For 12 crystals of three elements, the shear modulus and elastic constant C13 given below were obtained from MACE-MPA-0 calculations performed in MACE 0.3.16.

```
crystal   structure  shear modulus (GPa)  C13 (GPa)
BaTiO3          R3m                49.02      30.62
Cs4SeS         R-3m                 8.83      12.36
Co3Ag2Ru       P3m1                58.44      85.11
HfWS4           I-4                 7.80      16.02
LaRhSb        P-62m                29.56      72.30
V3Cd8Pd      P4/mmm                25.40      60.74
Zn2PbS3       P-3m1                23.47      52.84
Ta2VN3        P-62m                45.60     315.27
ZnAgPt2      P4/mmm                54.99     129.31
Fe2CoPt        P4mm                77.72     179.48
HfTaSi2        R-3m                67.64     100.43
Ru2SiGe      P4/mmm                97.83     193.64
```

The shear modulus ranges from 7.80 GPa for HfWS4 to 97.83 GPa for Ru2SiGe. In most cases, the shear modulus is higher where the elastic constant C13 is higher. Ta2VN3 and HfTaSi2 depart from this tendency. Ta2VN3 has the higher elastic constant C13 (315.27 GPa against 100.43 GPa), yet its shear modulus (45.60 GPa) is lower than that of HfTaSi2 (67.64 GPa). For the 3 crystals that contain sulfur, the shear modulus averages 13.37 GPa. The other crystals average 56.24 GPa.